Computed values of volume per atom and formation energy for crystals that contain germanium

The volume per atom and formation energy of 10 crystals that contain germanium were obtained from rev-vdW-DF2 calculations run in VASP, and the results are tabulated here.

\begin{tabular}{lrrr}
\hline
crystal & structure & volume per atom (Å³) & formation energy (eV/atom) \\
\hline
HgGe2SnTe5 & P3m1 & 28.683 & -0.08 \\
GeSn3Se4S4 & P1 & 28.464 & -0.32 \\
GeSe & Pnma & 23.590 & -0.25 \\
GeSnPb2C2 & P3m1 & 22.372 & 1.04 \\
Ge2SO & P-4m2 & 18.104 & -0.39 \\
CdGe2SnO4 & Cm & 14.668 & -1.20 \\
Ge2PbC3 & P3m1 & 14.414 & 0.89 \\
Si7Ge3C4 & R3m & 14.377 & 0.17 \\
Cr2GePbO6 & P4mm & 12.494 & -1.66 \\
Si7GeC6 & R3m & 12.013 & -0.10 \\
\hline
\end{tabular}

The highest formation energy in the table, 1.04 eV/atom, was found for GeSnPb2C2. The lowest, -1.66 eV/atom, was found for Cr2GePbO6. The volume per atom and the formation energy appeared unrelated across the table. Similar volumes per atom did not mean similar formation energies. CdGe2SnO4 and Ge2PbC3 had volumes per atom of 14.668 Å³ and 14.414 Å³ but formation energies of -1.20 eV/atom and 0.89 eV/atom.

Calculations of this kind did not show whether all of these crystals can be made, and some of them exist only on paper.